In SevenNet, with SevenNet-l3i5, the mean nearest-neighbour distances were calculated for 12 crystals of three elements, and the table reports the results. The column of mean atomic mass needs no calculation, since it follows from the formula.

```
crystal    structure  mean atomic mass (u)  mean nearest-neighbour distance (Å)
TiSi3O8           C2                 21.68                                1.643
ZrTiC2        P4/mmm                 40.78                                2.269
HfGeO4       P-42_1m                 52.52                                1.954
Zr5Al2C3        R-3m                 54.61                                2.450
Ni3IrSi4          Pm                 60.08                                2.318
WMo2N3         P-6m2                 69.63                                2.193
In2AsN         P-4m2                 79.64                                2.339
GaAlSb2         P3m1                 85.06                                2.689
SrPd2Ge2      I4/mmm                 89.14                                2.725
Fe3Co3Pt2      P-4m2                 91.81                                2.590
Hf4CN3          Cmmm                 96.00                                2.276
AgSbSe2       P4/mmm                 96.89                                2.858
```

The largest mean nearest-neighbour distance in the table belongs to AgSbSe2 (2.858 Å), the smallest to TiSi3O8 (1.643 Å). Where the mean atomic mass is higher, the mean nearest-neighbour distance is usually larger too. The tendency does not hold for Hf4CN3 and Zr5Al2C3. Of the two, Hf4CN3 has the higher mean atomic mass (96.00 u against 54.61 u), while its mean nearest-neighbour distance is smaller: 2.276 Å against 2.450 Å.